Sulfur-doped crystals and their gap between filled and empty levels and substitution energy

For 12 sulfur-doped crystals, the gap between filled and empty levels and substitution energy were calculated with HSE06. The calculations were run in the unnamed code, and the results are collected in the table below.

```
crystal     crystal structure                     defect  gap between filled and empty levels (eV)  substitution energy (eV)
MgSiO3                   Pnma  S-doped, cell of 40 atoms                                      6.01                       6.5
Ca2SiO4                I4/mmm  S-doped, cell of 35 atoms                                      5.32                       6.3
MgAl2O4                  Cmcm  S-doped, cell of 70 atoms                                      5.51                       6.0
LiTaO3                    R3c  S-doped, cell of 40 atoms                                      3.63                       4.4
NbGaO4                   C2/m  S-doped, cell of 36 atoms                                      3.83                       4.2
KNbO3                    P4mm  S-doped, cell of 40 atoms                                      2.07                       4.1
BiVO4                I4_1/amd  S-doped, cell of 36 atoms                                      3.59                       2.9
SrBi2O6                 P-31m  S-doped, cell of 27 atoms                                      2.03                       1.9
Ba3SnO                  Pm-3m  S-doped, cell of 40 atoms                                      0.00                       1.8
Ga4CdSb4Se                R3m  S-doped, cell of 30 atoms                                      0.00                       0.4
In3AgP2Te2              P-4m2  S-doped, cell of 32 atoms                                      0.00                       0.3
Cu2ZnSnSe4                I-4  S-doped, cell of 40 atoms                                      0.90                      −0.1
```

- The substitution energy and the gap between filled and empty levels tend to increase together.
- The tendency does not hold for S-doped Ba3SnO and S-doped Cu2ZnSnSe4. Of the two, S-doped Ba3SnO has the higher substitution energy, at 1.8 eV compared with −0.1 eV. Its gap between filled and empty levels, however, is smaller: 0.00 eV compared with 0.90 eV.
- The substitution energy ranges from −0.1 eV for S-doped Cu2ZnSnSe4 to 6.5 eV for S-doped MgSiO3.